The table below lists the surface energy and density of states near the Fermi level of 9 films that contain lithium, all calculated with PBEsol in the unnamed code.

| crystal | crystal structure | film | surface energy (J/m²) | DOS within 0.2 eV of the Fermi level (states/eV per atom) |
|---|---|---|---|---|
| LiNb2O5(010) | Pmmn | 18.2 Å | 0.8 | 0.16 |
| LiTiO2(11-20) | R-3m | 4.3 Å | 1.7 | 0.17 |
| LiC6(10-10) | P6/mmm | 3.7 Å | 3.9 | 0.18 |
| Li4MgHg2Ge(11-20) | R3m | 9.1 Å | 0.7 | 0.27 |
| Li2Ga(010) | Cmcm | 18.7 Å | 1.3 | 0.35 |
| Li4InAg2Bi(11-20) | R3m | 9.3 Å | 0.7 | 0.36 |
| Li6ZnAg(10-10) | R-3m | 3.9 Å | 0.7 | 0.47 |
| LiSc(100) | P4/nmm | 6.4 Å | 0.9 | 1.14 |
| LiGaCo2O4(010) | C2/m | 4.2 Å | 1.4 | 1.45 |

The highest density of states near the Fermi level here belongs to LiGaCo2O4(010), at 1.45 states/eV per atom. The lowest density of states near the Fermi level belongs to LiNb2O5(010), at 0.16 states/eV per atom. I don't see any clear relation between the surface energy and the density of states near the Fermi level in this table.